Calculated values: density of states near the Fermi level and work function of films with (100) faces

All values in the table were calculated with PBE in GPAW 26.7.0 and give the density of states near the Fermi level and work function of 10 films with (100) faces.

<table>
<tr><th>crystal</th><th>crystal structure</th><th>film</th><th>DOS within 0.2 eV of the Fermi level (states/eV per atom)</th><th>work function (eV)</th></tr>
<tr><td>Ir5S2O8(100)</td><td>–</td><td>11 Å, S at the surface</td><td>0.625</td><td>5.37</td></tr>
<tr><td>V2Ga5(100)</td><td>P4/mbm</td><td>4.5 Å</td><td>1.062</td><td>4.32</td></tr>
<tr><td>PdSn(100)</td><td>–</td><td>9 Å, Sn at the surface</td><td>0.422</td><td>4.27</td></tr>
<tr><td>ZnNiSn8(100)</td><td>C222</td><td>6.5 Å</td><td>0.345</td><td>4.05</td></tr>
<tr><td>AlCu(100)</td><td>C2/m</td><td>15.9 Å</td><td>0.273</td><td>4.00</td></tr>
<tr><td>NbMo5(100)</td><td>P2/m</td><td>11.0 Å</td><td>0.880</td><td>3.89</td></tr>
<tr><td>SrPd2As2(100)</td><td>I4/mmm</td><td>6.7 Å</td><td>0.487</td><td>3.88</td></tr>
<tr><td>NbW2(100)</td><td>I4/mmm</td><td>4.8 Å</td><td>1.597</td><td>3.78</td></tr>
<tr><td>LiYAlSi2(100)</td><td>Imm2</td><td>4.0 Å</td><td>0.559</td><td>3.41</td></tr>
<tr><td>Sr4PdPb(100)</td><td>Pmn2_1</td><td>10.7 Å</td><td>0.662</td><td>2.59</td></tr>
</table>

No clear relation between work function and density of states near the Fermi level appears in these data.